Below we give the density of states near the Fermi level, density, volume per atom and formation energy for 8 crystals of space group I4/mmm, as calculated with r2SCAN in VASP 6.6.1.

| crystal | DOS within 0.2 eV of the Fermi level (states/eV per atom) | density (g/cm³) | volume per atom (Å³) | formation energy (eV/atom) |
|---|---|---|---|---|
| CaCo2As2 | 0.43 | 6.30 | 16.235 | -0.6306 |
| TiW2N3 | 0.43 | 12.29 | 10.307 | -0.5942 |
| CaRu2P2 | 0.26 | 6.23 | 16.218 | -1.0110 |
| TiTa2W2C5 | 0.36 | 13.06 | 10.649 | -0.4477 |
| LiCu2N2 | 0.21 | 5.73 | 9.392 | 0.3653 |
| Sc2BC2 | 0.35 | 3.48 | 11.912 | -0.7555 |
| TlAg2Se2 | 0.69 | 7.81 | 24.576 | -0.1897 |
| Ta2Ag3 | 0.70 | 13.15 | 17.308 | 0.3393 |

The density of states near the Fermi level and the volume per atom follow a common trend: where the density of states near the Fermi level is higher, the volume per atom is usually larger too. The trend does not hold for TiW2N3 and CaRu2P2. Although the density of states near the Fermi level of TiW2N3 is higher (0.43 states/eV per atom against 0.26 states/eV per atom), its volume per atom is smaller (10.307 Å³ against 16.218 Å³). With 24.576 Å³, TlAg2Se2 reaches the largest volume per atom of the set. LiCu2N2 marks the other end with 9.392 Å³. With almost equal density of states near the Fermi level, 0.69 states/eV per atom for TlAg2Se2 and 0.70 states/eV per atom for Ta2Ag3, the two crystals still differ clearly in volume per atom: 24.576 Å³ against 17.308 Å³.